We calculated the ionisation energy, minimum direct gap and electron affinity of 17 films with (010) faces with LDA, using VASP, and list them in the following table. The geometries come from a prior relaxation with r2SCAN.

| crystal | crystal structure | film | ionisation energy (eV) | minimum direct gap (eV) | electron affinity (eV) |
|---|---|---|---|---|---|
| HgP4(010) | P2_1/c | 13.0 Å | 5.1 | 0.4 | 4.7 |
| NaCdSb(010) | Pnma | 7.1 Å | 4.4 | 0.5 | 4.0 |
| Al2SiGeO7(010) | Cm | 7.8 Å | 7.6 | 2.9 | 4.8 |
| Al4As3P(010) | Cm | 9.9 Å | 5.7 | 1.8 | 4.1 |
| RbK2Cl3(010) | Immm | 9.5 Å | 6.3 | 4.7 | 1.7 |
| TlAgTe(010) | Pnma | 9.7 Å | 4.8 | 0.9 | 3.9 |
| Al4GaSb5(010) | Imm2 | 10.9 Å | 5.0 | 1.1 | 4.4 |
| MgV2O6(010) | C2/m | 6.9 Å | 7.9 | 2.6 | 5.3 |
| PbF2(010) | Pnma | 5.8 Å | 6.4 | 4.3 | 2.1 |
| SiGe(010) | Cm | 7.9 Å, H-capped | 4.7 | 1.1 | 3.6 |
| AlGa2As3(010) | Imm2 | 6.0 Å | 5.5 | 0.7 | 5.2 |
| ZnSnAsP(010) | Cc | 8.1 Å | 5.2 | 0.9 | 4.7 |
| Al2Ga3InSb6(010) | Cm | 13.1 Å | 4.8 | 0.7 | 4.2 |
| KCSN(010) | Pbcm | 6.6 Å | 6.4 | 4.2 | 2.1 |
| YScInN3(010) | Imm2 | 7.0 Å | 4.2 | 1.3 | 3.1 |
| Ge2BiSbTe5(010) | Cm | 6.1 Å | 4.8 | 0.9 | 4.0 |
| CaH2(010) | Pnma | 3.5 Å | 5.6 | 3.4 | 2.4 |

Crystals with a larger minimum direct gap tend to have a higher ionisation energy as well. The trend does not hold for YScInN3(010) and HgP4(010), among others: YScInN3(010) has the larger minimum direct gap of the two (1.3 eV against 0.4 eV) but a lower ionisation energy (4.2 eV against 5.1 eV). A further departure occurs for SiGe(010) and AlGa2As3(010): although SiGe(010) has a larger minimum direct gap (1.1 eV versus 0.7 eV), its ionisation energy (4.7 eV) is lower than that of AlGa2As3(010) (5.5 eV). RbK2Cl3(010) has the largest minimum direct gap (4.7 eV) and HgP4(010) the smallest minimum direct gap (0.4 eV). A mean minimum direct gap of 0.8 eV holds for the 4 crystals that contain antimony, compared with 2.2 eV for the remaining ones.